For this comparison I took 11 gallium vacancies in crystals that contain oxygen and calculated their maximum shift of a host atom, outward shift of the neighbours and defect formation energy with PET-OMat-S, using UPET.

| crystal | crystal structure | defect | max. shift of a host atom (Å) | mean outward shift of neighbours (Å) | defect formation energy (eV) |
|---|---|---|---|---|---|
| ScAl2GaO6 | R3 | Ga vacancy, cell of 39 atoms | 0.454 | 0.20 | 7.89 |
| ScGa3O6 | R3 | Ga vacancy (site 3 of 3), cell of 39 atoms | 0.240 | 0.19 | 9.00 |
| InGaZnO4 | R3m | Ga vacancy, cell of 27 atoms | 0.389 | 0.17 | 8.18 |
| MgAlGaO4 | Imma | Ga vacancy, cell of 27 atoms | 0.192 | 0.17 | 8.62 |
| GaPbBO4 | Pnma | Ga vacancy, cell of 27 atoms | 0.434 | 0.13 | 8.98 |
| Al2GaInO6 | R3 | Ga vacancy, cell of 39 atoms | 0.279 | 0.18 | 8.54 |
| Al3GaO6 | R3 | Ga vacancy, cell of 39 atoms | 0.217 | 0.13 | 8.38 |
| AlGa3O6 | R3 | Ga vacancy (site 1 of 3), cell of 39 atoms | 0.331 | 0.18 | 8.38 |
| AlGaO3 | R32 | Ga vacancy, cell of 39 atoms | 0.360 | 0.15 | 8.30 |
| Ga3InO6 | R3 | Ga vacancy (site 2 of 3), cell of 39 atoms | 0.227 | 0.20 | 8.32 |
| GaCuO2 | P6_3/mmc | Ga vacancy, −1% biaxial strain in the (0001) plane, cell of 31 atoms | 0.131 | 0.13 | 6.40 |

The outward shift of the neighbours tells me little about the maximum shift of a host atom here. The two do not seem to be related in any clear way. Of all the crystals in the table, the Ga vacancy in ScAl2GaO6 has the largest maximum shift of a host atom, 0.454 Å. The smallest maximum shift of a host atom, 0.131 Å, belongs to the Ga vacancy in GaCuO2.